Here are 16 films that contain aluminium. For each I give the surface energy, electron affinity, minimum direct gap and ionisation energy as I calculated them at the r2SCAN level with VASP 6.6.1.

| crystal | crystal structure | film | surface energy (J/m²) | electron affinity (eV) | minimum direct gap (eV) | ionisation energy (eV) |
|---|---|---|---|---|---|---|
| Al2Ga2GeO8(001) | C2/m | 22.9 Å | 1.61 | 4.84 | 2.17 | 7.002 |
| AlCuS2(110) | I-42d | 5.6 Å | 0.61 | 4.51 | 1.58 | 5.844 |
| Al3Ga2As5(11-20) | R3m | 4.0 Å | 0.64 | 3.62 | 2.31 | 5.749 |
| Al3As2P(100) | I-4m2 | 10.0 Å | 0.92 | 4.49 | 1.45 | 5.683 |
| CaAl2O4(010) | P2_1/m | 9.4 Å | 1.11 | 0.97 | 4.64 | 5.593 |
| Al2PN(11-20) | P3m1 | 6.9 Å | 0.46 | 3.50 | 1.99 | 5.489 |
| Al5SbAs3P(010) | Cm | 6.1 Å | 0.87 | 4.99 | 0.64 | 5.461 |
| AlIn2SbAs2(11-20) | P3m1 | 4.3 Å | 0.42 | 3.59 | 1.91 | 5.413 |
| InAlSb2(11-20) | R3m | 4.5 Å | 0.44 | 3.70 | 1.67 | 5.213 |
| AlInAs2(11-20) | P3m1 | 16.6 Å | 0.58 | 3.82 | 1.38 | 5.198 |
| Al4InSb4P(100) | I-4 | 9.6 Å | 1.00 | 4.43 | 0.73 | 5.076 |
| Al2InSb3(100) | I-4m2 | 8.9 Å | 0.56 | 3.98 | 1.28 | 4.966 |
| Al3Ga3Sb2As4(010) | Cm | 12.5 Å | 0.79 | 4.05 | 1.13 | 4.910 |
| AlInBiAs(11-20) | R3m | 11.2 Å | 0.50 | 4.08 | 0.71 | 4.784 |
| ScAlN2(010) | Cm | 5.1 Å | 1.89 | 2.12 | 2.41 | 4.503 |
| Sc4AlN5(010) | Immm | 6.6 Å | 1.27 | 2.94 | 0.86 | 3.800 |

In this table, surface energy does not follow minimum direct gap in any consistent direction. The surface energy ranges from 0.42 J/m² for AlIn2SbAs2(11-20) up to 1.89 J/m² for ScAlN2(010). The 6 crystals that contain indium have a mean surface energy of 0.58 J/m². For the others it is 1.02 J/m².